The table below lists the c-axis phonon-limited resistivity at 300 K and c-axis product of resistivity and mean free path of 13 crystals of space group I4mm, calculated with r2SCAN in the unnamed code. Unlike the other columns, the mean atomic mass is not computed but simply read off from the formula.

```
crystal	mean atomic mass (u)	c-axis phonon-limited resistivity at 300 K (μΩ cm)	c-axis product of resistivity and mean free path (×10⁻¹⁶ Ω m²)
BaAl3Cu	56.36	31.6	21.2
SnAs	96.82	73.0	94.0
WSiGe	94.85	11.0	46.1
BaAl2AuGe	92.18	107.0	76.7
BaGa3Pt	108.32	37.7	22.3
SrMg2AlIn	55.61	16.5	14.4
LaGa3Pt	108.63	32.9	18.2
BaGa3Cu	82.01	35.6	21.7
SnP	74.84	47.5	69.1
TaNbMo	123.27	17.0	10.4
TaWMo	153.58	4.7	11.4
BaIn2AuGe	127.31	60.4	53.7
SrRhGe3	81.68	23.1	14.7
```

SnAs has the largest c-axis product of resistivity and mean free path in the table, at 94.0 ×10⁻¹⁶ Ω m², and TaNbMo the smallest, at 10.4 ×10⁻¹⁶ Ω m². As a rule, the c-axis phonon-limited resistivity at 300 K and the c-axis product of resistivity and mean free path go up together here, though not in every case. It does not hold for LaGa3Pt and WSiGe. Here the crystal with the higher c-axis phonon-limited resistivity at 300 K, LaGa3Pt (32.9 μΩ cm against 11.0 μΩ cm), is also the one whose c-axis product of resistivity and mean free path is smaller (18.2 ×10⁻¹⁶ Ω m² against 46.1 ×10⁻¹⁶ Ω m²).

Calculations of this kind do not show whether all of these crystals can actually be made, and some of them exist only on paper.